The data set covers 6 films with (110) faces. For each crystal it gives ionisation energy, band gap and electron affinity, calculated with HSE06@PBE using GPAW. The crystal structures were relaxed with PBEsol before these calculations.

```
crystal       crystal structure                    film  ionisation energy (eV)  band gap (eV)  electron affinity (eV)
Ga3AsP2(110)             Cmc2_1                  11.4 Å                   5.650          2.024                   3.626
HfNF(110)          half-Heusler                   9.1 Å                   5.766          4.268                   1.498
LiCl(110)                     –  7 Å, Li at the surface                   7.778          6.391                   1.388
RbK2Cl3(110)             I4/mmm                   6.3 Å                   7.145          6.103                   1.042
ZrO2(110)              I4_1/amd                   5.6 Å                   7.920          5.820                   2.099
C(110)                  diamond         5.0 Å, H-capped                   4.101          3.180                   0.921
```

Crystals with a higher ionisation energy mostly have a larger band gap as well. Compare Ga3AsP2(110) with C(110). The ionisation energy of Ga3AsP2(110), 5.650 eV, is higher than the 4.101 eV of C(110). The band gap of Ga3AsP2(110), 2.024 eV, is smaller than the 3.180 eV of C(110). This goes against the tendency. The ionisation energy ranges from 4.101 eV for C(110) to 7.920 eV for ZrO2(110).